# Table of density, formation energy and net spin moment per atom for crystals that contain manganese

Listed below are 14 crystals that contain manganese with their density, formation energy and net spin moment per atom. All values were calculated with rVV10 in the unnamed code.

```
crystal	structure	density (g/cm³)	formation energy (eV/atom)	net moment per atom (μB)
MnSbS3	R-3	4.28	-0.4650	0.000
Mn2PBr	P3m1	4.10	-0.1824	0.049
Mn2PCl	P3m1	3.49	-0.2438	0.066
La2MnCdO6	R-3	6.73	-2.6805	0.300
MnPbCl6	Pmma	3.69	-0.9490	0.484
MnPS4	C2/m	2.84	-0.4618	0.666
Mn2SbPSe6	R3	5.04	-0.2150	0.800
MnZnCl4	C2/m	3.27	-1.2486	0.833
MnFeH4O4	P2/m	3.39	-1.0773	0.900
MnPSe3	C2/m	4.47	-0.1855	0.963
MnPS3	C2/m	2.90	-0.4662	1.000
Mn2Ge2TeSe2S	Pm	5.14	-0.1863	1.217
MnCoBr2Cl2	C2/m	3.96	-0.8784	1.324
MnFeCl4	C2/m	3.17	-1.0451	1.500
```

When the crystals are compared by net spin moment per atom and by density, no clear connection between the two is found. Of all crystals listed, MnFeCl4 has the largest net spin moment per atom, at 1.500 μB, and MnSbS3 the smallest, at 0.000 μB.